Crystals with the Heusler structure: calculated maximum atomic spin moments

The table below lists the maximum atomic spin moments of 12 crystals with the Heusler structure, calculated with PBEsol in GPAW 26.7.0. The mean atomic mass listed in the table follows from the composition and requires no calculation.

| crystal | max. spin moment of an atom (μB) | mean atomic mass (u) |
|---|---|---|
| MnCo2Pb | 3.119 | 95.0 |
| MnCo2Sn | 3.031 | 72.9 |
| Mn2CoRh | 2.969 | 67.9 |
| MnCo2Ge | 2.908 | 61.4 |
| MnCo2Si | 2.839 | 50.2 |
| FeCo2Si | 2.667 | 50.4 |
| MnAlCo2 | 2.522 | 49.9 |
| MnW2Si | 1.732 | 112.7 |
| TaMn2Al | 1.111 | 79.5 |
| VGaCo2 | 0.893 | 59.6 |
| Al2CoPt | 0.850 | 77.0 |
| AlNi2Ru | 0.568 | 61.4 |

Of all entries, MnCo2Pb shows the largest maximum atomic spin moment, 3.119 μB, and AlNi2Ru the smallest, 0.568 μB. No clear relation between the mean atomic mass and the maximum atomic spin moment is apparent in these data. Averaged over the 9 crystals that contain cobalt, the maximum atomic spin moment is 2.422 μB, and over the others 1.137 μB. Descending the group, the maximum atomic spin moment grows steadily (MnCo2Si 2.839 μB, MnCo2Ge 2.908 μB, MnCo2Sn 3.031 μB, MnCo2Pb 3.119 μB).